The following table gives the mean nearest-neighbour distance, Poisson's ratio, Debye temperature and Young's modulus for 12 crystals that contain oxygen. These values come from SevenNet-0 calculations carried out in SevenNet 0.13.0.

| crystal | mean nearest-neighbour distance (Å) | Poisson's ratio | elastic Debye temperature (K) | Young's modulus (GPa) |
|---|---|---|---|---|
| SrCa4O5 (C2/m) | 2.394 | 0.2267 | 560.8 | 157.30 |
| SmYO2F2 (R3m) | 2.356 | 0.2978 | 416.4 | 144.44 |
| Cs2CuAuO2 (C2/m) | 2.269 | 0.3135 | 122.5 | 17.82 |
| Ge3Se5O (P1) | 2.207 | 0.2979 | 183.1 | 30.54 |
| SrLaTiAlO6 (F-43m) | 2.083 | 0.2660 | 609.5 | 249.72 |
| Sr2CoNiO5 (P4/mmm) | 2.035 | 0.3229 | 387.8 | 105.24 |
| TaNb3O8 (Cmmm) | 2.028 | 0.3644 | 454.7 | 176.94 |
| Sr2WTeO8 (I-4) | 1.970 | 0.3213 | 286.0 | 66.40 |
| Ni2O3 (R-3c) | 1.970 | 0.3999 | 352.6 | 79.36 |
| GaInCu2O4 (Imm2) | 1.915 | 0.3810 | 348.1 | 98.66 |
| Ti2SiGeO8 (C2/m) | 1.856 | 0.2599 | 792.5 | 303.43 |
| SrLi2MgP2O8 (P-3) | 1.738 | 0.2687 | 551.6 | 118.22 |

The Debye temperature mostly increases together with the Young's modulus. SmYO2F2 departs from this trend. Its Young's modulus is higher than that of SrLi2MgP2O8 (144.44 GPa against 118.22 GPa), yet its Debye temperature is lower (416.4 K against 551.6 K). The Debye temperature spans from 122.5 K for Cs2CuAuO2 to 792.5 K for Ti2SiGeO8.